**Data set on crystals that contain molybdenum, with formation energies**

The values below were calculated, not measured. They cover formation energies for 7 crystals that contain molybdenum and were obtained with LDA in Quantum ESPRESSO. Unlike the other columns, the mean atomic mass followed directly from the formula.

| crystal | structure | formation energy (eV/atom) | mean atomic mass (u) |
|---|---|---|---|
| Sr2TiMoO6 | P4/mmm | -3.219 | 42 |
| W2MoO9 | P4/mmm | -2.384 | 51 |
| ZrMoCN | P3m1 | -0.940 | 53 |
| Mo2N | R-3m | -0.541 | 69 |
| W2MoSi6 | C222 | -0.436 | 70 |
| WMoTeS3 | P3m1 | -0.796 | 84 |
| HfW2MoN2 | P4mm | -0.887 | 112 |

Of the crystals listed, W2MoSi6 had the highest formation energy, -0.436 eV/atom, and Sr2TiMoO6 the lowest formation energy, -3.219 eV/atom. In most pairs of crystals, the one with the higher formation energy also had the higher mean atomic mass. Mo2N and HfW2MoN2 did not fit the tendency. Mo2N had the higher formation energy, -0.541 eV/atom against -0.887 eV/atom, and still the lower mean atomic mass, 69 u against 112 u. Averaged over the 3 crystals that contain nitrogen, the formation energy was -0.789 eV/atom. For the rest it was -1.709 eV/atom.

Whether every crystal listed here can actually be made was not established by these calculations. Some are known only as calculated structures.